## Table of Fermi velocity and density of states near the Fermi level for crystals that contain palladium

The table lists the Fermi velocity and density of states near the Fermi level of 19 crystals that contain palladium, calculated with PBE in Quantum ESPRESSO. The crystal structures come from an earlier relaxation with PBEsol. The calculations do not produce the mean atomic mass. The formula determines it.

```
crystal,structure,mean Fermi velocity (×10⁵ m/s),mean atomic mass (u),DOS within 0.2 eV of the Fermi level (states/eV per atom)
Mn3Pd,Cu3Au type,3.17,68,1.25
PdRu3,Cu3Au type,5.16,102,1.17
AgPd3,Cmmm,3.41,107,1.08
CoPd,R-3m,3.62,83,1.07
TiPd2Ir,Heusler,2.78,113,0.89
TiHgPd2,Heusler,3.54,115,0.86
TiZn2Pd,P4/mmm,3.46,71,0.81
InPd3,Cu3Au type,3.58,109,0.78
TiZnPd2,Heusler,3.62,82,0.78
CoPdSeO,R3m,1.93,65,0.71
PdPtW,Imm2,5.13,162,0.56
PdBi,rock salt,10.69,158,0.50
InPd3,I4/mmm,6.44,109,0.41
TaPd3,I4/mmm,5.36,125,0.35
LiInAgPd,F-43m,10.65,84,0.33
LiPd,WC type,7.50,57,0.32
AlPd,CsCl type,9.96,67,0.31
Pd2SiGe,P4mm,7.52,78,0.25
Pd2SiGe,Pmm2,7.43,78,0.25
```

In general, where the Fermi velocity is higher, the density of states near the Fermi level is lower. One exception is PdRu3 compared with CoPdSeO. Its Fermi velocity is higher (5.16 ×10⁵ m/s against 1.93 ×10⁵ m/s), while its density of states near the Fermi level is higher (1.17 states/eV per atom against 0.71 states/eV per atom).